The table below lists effective electron mass, mean nearest-neighbour distance and effective hole mass for 7 crystals that contain arsenic, calculated with r2SCAN in the unnamed code.

| crystal | structure | electron mass (mₑ) | mean nearest-neighbour distance (Å) | hole mass (mₑ) |
|---|---|---|---|---|
| La3Au3As4 | I-43d | 0.196 | 2.82 | 1.2 |
| Cd2Ge2As3P | C2 | 0.036 | 2.44 | 0.1 |
| V4Fe4BiAs3 | P-43m | 0.607 | 2.39 | 1.1 |
| Lu2VAsO8 | I-4m2 | 2.167 | 1.79 | 5.7 |
| Al3SbAs2 | P3m1 | 0.332 | 2.49 | 0.3 |
| Cd2SiGeAs3P | P1 | 0.071 | 2.39 | 0.1 |
| Al2SbAs | Pmm2 | 0.235 | 2.55 | 0.2 |

Effective hole mass tends to follow effective electron mass: the entries with a larger effective electron mass mostly show a larger effective hole mass. Al3SbAs2 goes against this: its effective electron mass is larger than that of La3Au3As4 (0.332 mₑ against 0.196 mₑ), yet its effective hole mass is smaller (0.3 mₑ against 1.2 mₑ). Keep in mind that a calculation like this says nothing about whether each crystal can actually be made, and some are purely hypothetical.